## Calculated volume per atom, maximum zone-centre phonon frequency without LO shift and minimum optical phonon frequency for crystals of space group P4mm that contain oxygen

This table lists the volume per atom, maximum zone-centre phonon frequency without LO shift and minimum optical phonon frequency of 11 crystals of space group P4mm that contain oxygen. We calculate all values with PBEsol in GPAW.

```
crystal    volume per atom (Å³)  max. phonon at Γ, no LO shift (cm⁻¹)  min. optical phonon at Γ (cm⁻¹)
PbZrO3                   14.328                                 544.3                              -60
HfPbO3                   14.195                                 576.7                              -61
ZrSnO3                   14.150                                 579.4                             -120
SnPbO3                   13.652                                 646.2                              -66
PbTiO3                   12.632                                 660.1                               87
TiSnO3                   12.921                                 765.3                               69
SrTi2PbO6                12.120                                 776.3                               17
SrTi2GeO6                12.832                                 790.4                               75
TiGeO3                   12.338                                 814.9                             -108
TiGe2SnO6                12.795                                 863.3                             -168
WTeO6                    13.544                                 991.1                             -111
```

As a rule, though not without exceptions, the maximum zone-centre phonon frequency without LO shift is lower where the volume per atom is larger. The tendency does not hold for WTeO6 and PbTiO3. Although WTeO6 has a larger volume per atom (13.544 Å³, against 12.632 Å³ for PbTiO3), its maximum zone-centre phonon frequency without LO shift of 991.1 cm⁻¹ is higher than the 660.1 cm⁻¹ of PbTiO3.

When the phonon table shows a negative frequency, the calculation has found an imaginary mode, so the structure is not stable in its present form.